Here we collect calculated values of the maximum gap near the Fermi level and maximum atomic spin moment for 13 point defects in crystals that contain oxygen. Every value comes from RPBE calculations run in SIESTA. The geometries used here come from an earlier relaxation with PBEsol.

| crystal | crystal structure | defect | max. gap near the Fermi level (eV) | max. spin moment of an atom (μB) |
|---|---|---|---|---|
| Hf3TiO8 | I-42m | Ta-doped, cell of 24 atoms | 3.27 | 0.42 |
| KTaO3 | cubic perovskite | Ta vacancy, cell of 34 atoms | 2.73 | 0.49 |
| GeSnO4 | P-42_1m | Ge vacancy, cell of 23 atoms | 1.28 | 0.62 |
| MnNiO3 | R-3 | O vacancy, cell of 39 atoms | 0.32 | 3.25 |
| YNbO4 | P2/c | W-doped, cell of 24 atoms | 2.98 | 0.63 |
| BaHgO2 | R-3m | Hg vacancy, cell of 27 atoms | 2.47 | 0.83 |
| SrSb2O6 | P-31m | Sb vacancy, cell of 26 atoms | 2.31 | 0.72 |
| KLi4NbO5 | P-1 | W-doped, cell of 44 atoms | 3.52 | 0.68 |
| Na2LiN3O6 | Imm2 | Na vacancy, cell of 23 atoms | 1.49 | 0.30 |
| MgIn4CdO8 | F-43m | Mg-on-In antisite, cell of 28 atoms | 1.65 | 0.16 |
| Li2TaNbO6 | R3 | Ti-doped, cell of 40 atoms | 3.32 | 0.11 |
| Li2AlGaO4 | C222_1 | 25% Ti | 4.04 | 0.71 |
| MgZnO2 | P3m1 | Cu-doped, cell of 36 atoms | 1.33 | 0.58 |

The largest maximum atomic spin moment in the table belongs to the O vacancy in MnNiO3, at 3.25 μB, and the smallest to Ti-doped Li2TaNbO6, at 0.11 μB. Sorting the crystals by maximum gap near the Fermi level does not bring any clear order to the maximum atomic spin moment.